This report covers 9 crystals that contain chlorine. For each of them I calculated the volume per atom and band gap with PBE+D3(BJ) in CP2K 2026.2, and the table gives the values.

<table>
<tr><th>crystal</th><th>structure</th><th>volume per atom (Å³)</th><th>band gap (eV)</th></tr>
<tr><td>SiAsCl</td><td>Ima2</td><td>26.443</td><td>0.9</td></tr>
<tr><td>Sr2TeCl2</td><td>Ibam</td><td>38.491</td><td>2.4</td></tr>
<tr><td>MgB2Cl8</td><td>P-3m1</td><td>25.042</td><td>3.3</td></tr>
<tr><td>KNaCl2</td><td>R-3m</td><td>26.140</td><td>5.1</td></tr>
<tr><td>K2ClF</td><td>Pma2</td><td>26.730</td><td>5.1</td></tr>
<tr><td>BaClF</td><td>P4/nmm</td><td>23.467</td><td>5.4</td></tr>
<tr><td>Na3LiCl4</td><td>Pm-3m</td><td>20.485</td><td>5.4</td></tr>
<tr><td>Ba4Cl5F3</td><td>Pm</td><td>26.214</td><td>5.5</td></tr>
<tr><td>NaLi3Cl4</td><td>Pm-3m</td><td>17.633</td><td>6.1</td></tr>
</table>

I see a general tendency for a larger volume per atom to go with a smaller band gap. I note an exception in Ba4Cl5F3 compared with MgB2Cl8: its volume per atom is larger (26.214 Å³ versus 25.042 Å³), while its band gap is larger (5.5 eV versus 3.3 eV). For the 3 entries that contain sodium, I get a mean volume per atom of 21.419 Å³. The other crystals give a mean of 27.731 Å³. The volume per atom ranges from 17.633 Å³ for NaLi3Cl4 to 38.491 Å³ for Sr2TeCl2.